Overview of the calculated change in volume per atom and distance to the site's neighbours of point defects in crystals that contain tungsten

Calculations with EAM, carried out in LAMMPS, provided the change in volume per atom and distance to the site's neighbours of the 8 point defects in crystals that contain tungsten given in the table.

```
crystal	crystal structure	defect	change in volume (%)	mean distance to neighbours (Å)
W7Mo	P-4m2	7.14% Zr	1.384	3.01
W	Pm-3n	6.25% Ti	0.707	2.99
WMo	CsCl type	12.5% Pb	4.952	2.88
TaWMo2	Heusler	Ag-doped, cell of 32 atoms	0.611	2.79
TaW3Mo2	Cm	25% Zr	0.653	2.78
W3Mo	Cmmm	4.17% Zr	0.759	2.77
Al5CuW2	Cmmm	Ni-doped, +1.6% biaxial strain in the (110) plane, cell of 32 atoms	-0.185	2.75
W5Mo	Cmmm	5% Ta	0.445	2.75
```

The distances to the site's neighbours and changes in volume per atom in the table are broadly correlated: crystals with a larger distance to the site's neighbours mostly show a larger change in volume per atom. This trend is not followed by Ag-doped TaWMo2 and W3Mo with 4.17% Zr. For Ag-doped TaWMo2, the distance to the site's neighbours is 2.79 Å and the change in volume per atom is 0.611 %, while for W3Mo with 4.17% Zr they are 2.77 Å and 0.759 %. Thus the distance to the site's neighbours of Ag-doped TaWMo2 is larger, but its change in volume per atom is smaller.